## Calculated electron affinity and band gap for films that contain bromine

For 7 films that contain bromine, we calculated the electron affinity and band gap with PBE, using GPAW, and collect the results here.

```
crystal	crystal structure	film	electron affinity (eV)	band gap (eV)
Cs2SnI4Br2(110)	Imm2	13.7 Å	5.062	0.73
CdBiS2Br(100)	C2/m	19.9 Å	4.224	0.76
Sr3H4Br2(111)	–	10 Å, Br at the surface	4.561	2.09
CsTlBrCl(110)	P4mm	13.7 Å	1.871	3.29
SrCaBr4(11-20)	R-3m	7.8 Å	2.196	3.46
Na3BrCl2(11-20)	P-6m2	6.0 Å	2.233	4.00
K3BrCl2(11-20)	P-6m2	8.9 Å	1.735	4.18
```

Crystals with a larger band gap tend to have a smaller electron affinity. Despite a band gap of 4.00 eV, larger than the 3.29 eV of CsTlBrCl(110), Na3BrCl2(11-20) has an electron affinity of 2.233 eV, which is larger than the 1.871 eV of CsTlBrCl(110). The 3 crystals that contain chlorine have a mean electron affinity of 1.946 eV, the others 4.011 eV.